# Crystals that contain tin: calculated volume per atom and formation energy

For 15 crystals that contain tin, we calculated the volume per atom and formation energy with SevenNet-l3i5, using SevenNet, and the results are collected in the table below. The mean atomic mass listed here is fixed by the formula and is therefore not an outcome of the calculations.

| crystal | structure | volume per atom (Å³) | mean atomic mass (u) | formation energy (eV/atom) |
|---|---|---|---|---|
| Sr2TiSnO6 | P4/mbm | 12.97 | 44 | -2.68 |
| ZrHfSn2O8 | Pm | 12.18 | 53 | -2.44 |
| CdAg2SnS4 | Ama2 | 25.40 | 72 | -0.36 |
| MgCdSn2O6 | R3 | 12.60 | 47 | -1.75 |
| SiSn6O8 | P6_3mc | 19.13 | 58 | -1.58 |
| GeSnO4 | I4_1md | 11.22 | 43 | -1.58 |
| HfSnO4 | Pnc2 | 12.40 | 60 | -2.57 |
| MgSnPb4S6 | P2/m | 25.23 | 97 | -0.64 |
| MgSnAs2 | R3m | 28.55 | 73 | -0.28 |
| Ni5CuSn6 | P-3m1 | 17.56 | 89 | -0.21 |
| Mg4SiSnO8 | P3m1 | 11.66 | 27 | -2.40 |
| Sc2SnPbO6 | Pmm2 | 16.02 | 51 | -2.00 |
| Cu2AuSn | F-43m | 16.53 | 111 | 0.06 |
| TaAlSn2O6 | P4/mmm | 12.38 | 54 | -2.13 |
| Ca2TiSnO6 | Amm2 | 12.95 | 34 | -2.59 |

There is a broad tendency for the formation energy to be higher in crystals whose mean atomic mass is higher. Compare HfSnO4 with GeSnO4. The mean atomic mass is higher for HfSnO4 (60 u against 43 u), but the formation energy of HfSnO4 is lower (-2.57 eV/atom against -1.58 eV/atom). Of the entries, 10 crystals contain oxygen, and their mean formation energy is -2.17 eV/atom, whereas the remaining crystals average -0.29 eV/atom.